### Nitrogen vacancies: maximum gap near the Fermi level, outward shift of the neighbours and maximum shift of a host atom

The table lists the maximum gap near the Fermi level, outward shift of the neighbours and maximum shift of a host atom of 12 nitrogen vacancies. All values were calculated with r2SCAN in the unnamed code.

```
crystal,crystal structure,defect,max. gap near the Fermi level (eV),mean outward shift of neighbours (Å),max. shift of a host atom (Å)
Sc5GaN6,P-3m1,"N vacancy (site 3 of 3), cell of 47 atoms",0.331,0.1,0.06
AlIn2N3,P3m1,"N vacancy (site 6 of 6), cell of 47 atoms",0.744,0.1,0.31
Sc4Al3InN8,C2/m,"N vacancy (next to 4 Al and 2 Sc), cell of 47 atoms",0.770,0.1,0.11
Li2MnN2,P-3m1,"N vacancy, cell of 44 atoms",0.865,0.0,0.06
ScGaN2,P-4m2,"N vacancy, cell of 31 atoms",0.895,-0.1,0.14
Sc4AlInN6,C2/m,"N vacancy (site 1 of 2), cell of 47 atoms",1.005,0.1,0.24
AlIn3N4,P3m1,"N vacancy (site 3 of 4), cell of 31 atoms",1.156,-0.1,0.10
Sc2GaIn2N5,Cm,"N vacancy (site 2 of 5), cell of 29 atoms",1.232,0.0,0.11
ScAl2GaN4,Pm,"N vacancy (next to 1 Al, 2 Ga and 1 Sc), cell of 31 atoms",1.395,-0.1,0.15
Ta3NbN4O4,Cm,"N vacancy (next to 2 Ta), cell of 35 atoms",1.435,0.0,0.30
Si3N4,P6_3/m,"N vacancy (site 1 of 2), cell of 41 atoms",2.646,-0.1,0.08
NaCNO,R3m,"N vacancy, cell of 51 atoms",4.428,-0.4,0.37
```

In most pairs of crystals, the one with the larger outward shift of the neighbours had the smaller maximum gap near the Fermi level. Not every pair followed it. The N vacancy in Ta3NbN4O4 had a larger outward shift of the neighbours than the N vacancy in ScGaN2 (0.0 Å against -0.1 Å), but a maximum gap near the Fermi level of 1.435 eV, which was larger than the 0.895 eV of the N vacancy in ScGaN2. Likewise, the N vacancy in Sc4AlInN6 had a larger outward shift of the neighbours than the N vacancy in Li2MnN2, 0.1 Å compared with 0.0 Å. Its maximum gap near the Fermi level, at 1.005 eV, was nevertheless larger than the 0.865 eV recorded for the N vacancy in Li2MnN2. The largest maximum gap near the Fermi level in the table belonged to the N vacancy in NaCNO (4.428 eV), the smallest to the N vacancy in Sc5GaN6 (0.331 eV).